Calculated effective electron mass, minimum optical phonon frequency and elastic constant C13 for crystals that contain gallium

For 8 crystals that contain gallium I give here the effective electron mass, minimum optical phonon frequency and elastic constant C13. The values come from my own calculations with r2SCAN+rVV10, run in the unnamed code.

```
crystal            electron mass (mₑ)  min. optical phonon at Γ (cm⁻¹)  C13 (GPa)
AlGaCu2O4 (P-3m1)                0.57                             62.0     103.51
ScAlGa2O6 (P-6m2)                0.30                             59.4      99.76
YGaInN3 (P3m1)                   0.17                             77.6      99.39
YGa2N3 (P-3m1)                   0.34                           -112.0      98.00
AlGaSbAs (R3m)                   0.23                             58.6      31.50
GaInS2 (P6_3mc)                  0.20                             21.6      11.37
GaInSe2 (P6_3mc)                 0.12                             17.6      10.39
Ga3InTeSe3 (P3m1)                0.13                             17.7       9.93
```

On the whole, the elastic constant C13 is higher where the effective electron mass is larger. The elastic constant C13 of AlGaSbAs is lower than that of YGaInN3 (31.50 GPa against 99.39 GPa), even though AlGaSbAs has the larger effective electron mass (0.23 mₑ against 0.17 mₑ). Taking only the 4 crystals that contain indium, I get a mean elastic constant C13 of 32.77 GPa. For the rest the mean is 83.19 GPa. A negative entry in the phonon table is not a true negative frequency but an imaginary one, and it tells me that the structure cannot be stable in this form.